# Volume per atom and electronic permittivity of crystals that contain tellurium, as calculated

What you see in the table are the volume per atom and electronic permittivity of 9 crystals that contain tellurium, calculated with PBEsol using VASP. The mean atomic mass is not a calculated result. It follows directly from the formula.

| crystal | mean atomic mass (u) | volume per atom (Å³) | electronic relative permittivity |
|---|---|---|---|
| CsKTe (half-Heusler) | 99.9 | 51.262 | 3.613 |
| Rb3KNa4Te4 (P-43m) | 74.8 | 40.823 | 3.988 |
| Cs2TeI3Cl3 (Fmm2) | 97.8 | 38.459 | 4.474 |
| Sr2CaTe3 (P-3m1) | 99.7 | 34.494 | 6.455 |
| Mg2TeSe (Pmn2_1) | 63.8 | 29.516 | 5.277 |
| MgGa2Te2Se2 (C2) | 82.4 | 28.195 | 8.182 |
| In2TeS4 (I4/m) | 69.4 | 25.308 | 8.285 |
| LiTeH (Pmc2_1) | 45.2 | 22.317 | 4.266 |
| Li2GeTeO6 (R3) | 31.0 | 10.469 | 3.590 |

If you scan the electronic permittivity column, the top value belongs to In2TeS4 with 8.285 and the bottom value to Li2GeTeO6 with 3.590. In this table there is no clear connection between the mean atomic mass and the electronic permittivity. CsKTe (99.9 u) and Sr2CaTe3 (99.7 u) are close in mean atomic mass. In electronic permittivity they are clearly apart, at 3.613 and 6.455.